This table covers 13 crystals that contain zinc. For each crystal it gives the band gap, formation energy and mean nearest-neighbour distance. The values come from calculations with LDA in SIESTA.

| crystal | band gap (eV) | formation energy (eV/atom) | mean nearest-neighbour distance (Å) |
|---|---|---|---|
| Zn3Sb (Cu3Au type) | 0.0 | 0.288 | 2.8824 |
| ZnAu (CsCl type) | 0.0 | -0.252 | 2.6853 |
| Zn3Hg3Te5Se (P3m1) | 0.0 | -0.153 | 2.6652 |
| Zn2PbSe3 (Immm) | 0.0 | -0.390 | 2.6447 |
| Zn2Cd2Te3Se (R3m) | 0.6 | -0.310 | 2.6040 |
| MgZnS2 (P4/mmm) | 0.0 | -1.165 | 2.5375 |
| ZnPt (NiAs type) | 0.0 | -0.096 | 2.5131 |
| Zn4Ni3Cu (I4/mmm) | 0.0 | -0.269 | 2.4681 |
| NaScZn4P4 (P2/m) | 0.0 | -0.513 | 2.4301 |
| ZnTlF3 (cubic perovskite) | 3.8 | -2.384 | 2.1904 |
| KZnF3 (cubic perovskite) | 4.2 | -2.918 | 2.1559 |
| ZnCdSiO4 (Imma) | 1.3 | -2.058 | 1.8776 |
| ZnCdMo2O8 (P2) | 2.1 | -2.226 | 1.8685 |

As a rule, a larger mean nearest-neighbour distance goes with a higher formation energy in this table. Not every pair follows the trend. For Zn2PbSe3, the mean nearest-neighbour distance is 2.6447 Å and the formation energy is -0.390 eV/atom. For ZnPt, they are 2.5131 Å and -0.096 eV/atom. So Zn2PbSe3 has the larger mean nearest-neighbour distance but the lower formation energy.